Summary of maximum shift of a host atom and defect formation energy across point defects in crystals that contain ruthenium

This table holds maximum shift of a host atom and defect formation energy of 13 point defects in crystals that contain ruthenium, each computed with PET-OMat-S using UPET 0.3.1.

| crystal | crystal structure | defect | max. shift of a host atom (Å) | defect formation energy (eV) |
|---|---|---|---|---|
| TaCo2Ru | P4/mmm | Co vacancy, cell of 31 atoms | 0.06 | 1.950 |
| YRu2Si2 | I4/mmm | Ru vacancy, cell of 24 atoms | 0.14 | 2.423 |
| ZrRu | CsCl type | Zr-on-Ru antisite, cell of 32 atoms | 0.05 | 1.166 |
| NiRuSi2 | Pmn2_1 | Ru-on-Ni antisite, cell of 32 atoms | 0.08 | 0.078 |
| LaRu2As2 | I4/mmm | Ru interstitial, cell of 26 atoms | 0.42 | 2.032 |
| AlRu | CsCl type | H interstitial, cell of 33 atoms | 0.11 | 0.283 |
| CoNi2RuGe4 | Pm | Co vacancy (site 2 of 2), cell of 31 atoms | 0.12 | 0.927 |
| RuP2 | Pnnm | Ru-on-P antisite, cell of 24 atoms | 0.18 | 2.544 |
| Al4CoNiRu2 | R-3m | Co-on-Ni antisite, cell of 32 atoms | 0.03 | 0.234 |
| Al4CuRu | I422 | Ru-on-Cu antisite, cell of 24 atoms | 0.12 | −0.403 |
| RuS2 | Pa-3 | S-on-Ru antisite, cell of 24 atoms | 0.14 | 5.160 |
| EuRu4P12 | Im-3 | Eu interstitial, cell of 35 atoms | 1.20 | 3.563 |
| NbAlRu2 | P4/mmm | Ru-on-Nb antisite, cell of 32 atoms | 0.13 | 1.271 |

In most cases a larger maximum shift of a host atom comes with a higher defect formation energy. Not every pair follows this. For the Ru-on-Cu antisite in Al4CuRu the maximum shift of a host atom is 0.12 Å, for the Zr-on-Ru antisite in ZrRu it is 0.05 Å, yet the defect formation energy of the Ru-on-Cu antisite in Al4CuRu, at −0.403 eV, is lower than the 1.166 eV of the Zr-on-Ru antisite in ZrRu. The Co vacancy in TaCo2Ru and the Co vacancy in CoNi2RuGe4 give one more exception. Although the maximum shift of a host atom of the Co vacancy in CoNi2RuGe4 is larger (0.12 Å compared with 0.06 Å), the defect formation energy of the Co vacancy in CoNi2RuGe4 is lower: 0.927 eV compared with 1.950 eV for the Co vacancy in TaCo2Ru. Averaged over the 4 crystals that contain aluminium, the defect formation energy is 0.346 eV, against 2.205 eV for the remaining ones. Defects are neutral, and their energies are for atoms exchanged with the pure elements.